# Calculated energy above the bulk, layer spacing and mean nearest-neighbour distance for sheets that contain lead

The table lists energy above the bulk, layer spacing and mean nearest-neighbour distance for 14 sheets that contain lead, calculated with rev-vdW-DF2 in Quantum ESPRESSO 7.5.

| crystal | form | energy above the bulk (J/m²) | layer spacing (Å) | mean nearest-neighbour distance (Å) |
|---|---|---|---|---|
| GeSnPb2S4 | 2 layers | 0.780 | 11.342 | 2.6008 |
| SrPbPI | 2 layers | 0.603 | 8.423 | 2.9981 |
| GePbTeC | 3 layers | 0.546 | 9.141 | 2.2933 |
| SnPbTeSe2 | 2 layers | 0.432 | 10.003 | 2.8553 |
| GePbS3 | 2 layers | 0.412 | 7.005 | 2.3336 |
| SnPb3O4 | 2 layers | 0.377 | 5.130 | 2.2789 |
| TiPbTe3 | 2 layers | 0.370 | 10.982 | 2.8762 |
| BaSn2PbF8 | 2 layers | 0.353 | 6.941 | 2.2784 |
| PbBi2Te4 | 2 layers | 0.335 | 14.106 | 3.1467 |
| GePbPBr | 2 layers | 0.335 | 11.543 | 2.6484 |
| PbO | 4 layers | 0.302 | 5.089 | 2.3371 |
| HgPbTe2 | 2 layers | 0.288 | 8.168 | 2.9175 |
| SiPbSbAs | 2 layers | 0.216 | 9.164 | 2.5330 |
| PbIBr | 3 layers | 0.198 | 6.716 | 3.1267 |

The energy above the bulk is highest for GeSnPb2S4, at 0.780 J/m², and lowest for PbIBr, at 0.198 J/m². Across these crystals, the mean nearest-neighbour distance gives no clear indication of the energy above the bulk.